# Computed mean nearest-neighbour distance, minimum optical phonon frequency and density across crystals of space group P2/m

Below are 10 crystals of space group P2/m with their mean nearest-neighbour distance, minimum optical phonon frequency and density, as calculated using LAMMPS 22 Jul 2025 with MEAM. No calculation is behind the mean atomic mass. It is fixed by the formula.

```json
[
  {"crystal": "MnCo3", "mean nearest-neighbour distance (Å)": 2.4283, "min. optical phonon at Γ (cm⁻¹)": -41, "density (g/cm³)": 8.6, "mean atomic mass (u)": 58},
  {"crystal": "NiPt7", "mean nearest-neighbour distance (Å)": 2.7030, "min. optical phonon at Γ (cm⁻¹)": 59, "density (g/cm³)": 20.3, "mean atomic mass (u)": 178},
  {"crystal": "Ni5Pd3", "mean nearest-neighbour distance (Å)": 2.5755, "min. optical phonon at Γ (cm⁻¹)": 78, "density (g/cm³)": 10.1, "mean atomic mass (u)": 77},
  {"crystal": "Fe7Co", "mean nearest-neighbour distance (Å)": 2.4636, "min. optical phonon at Γ (cm⁻¹)": 82, "density (g/cm³)": 8.0, "mean atomic mass (u)": 56},
  {"crystal": "Fe7Co6Ni", "mean nearest-neighbour distance (Å)": 2.4682, "min. optical phonon at Γ (cm⁻¹)": 88, "density (g/cm³)": 8.2, "mean atomic mass (u)": 57},
  {"crystal": "Al7Co", "mean nearest-neighbour distance (Å)": 2.6991, "min. optical phonon at Γ (cm⁻¹)": 98, "density (g/cm³)": 3.4, "mean atomic mass (u)": 31},
  {"crystal": "Ni7Pd", "mean nearest-neighbour distance (Å)": 2.5015, "min. optical phonon at Γ (cm⁻¹)": 98, "density (g/cm³)": 9.3, "mean atomic mass (u)": 65},
  {"crystal": "Ni5Pt", "mean nearest-neighbour distance (Å)": 2.5075, "min. optical phonon at Γ (cm⁻¹)": 100, "density (g/cm³)": 11.5, "mean atomic mass (u)": 81},
  {"crystal": "Al7Co2Ni5", "mean nearest-neighbour distance (Å)": 2.4609, "min. optical phonon at Γ (cm⁻¹)": 111, "density (g/cm³)": 6.0, "mean atomic mass (u)": 43},
  {"crystal": "Co5Ni", "mean nearest-neighbour distance (Å)": 2.4945, "min. optical phonon at Γ (cm⁻¹)": 133, "density (g/cm³)": 8.9, "mean atomic mass (u)": 59}
]
```

There is no evident trend linking minimum optical phonon frequency to density in the data below. In the table below, a negative phonon frequency stands for an imaginary one, and its presence indicates that the structure is unstable as given.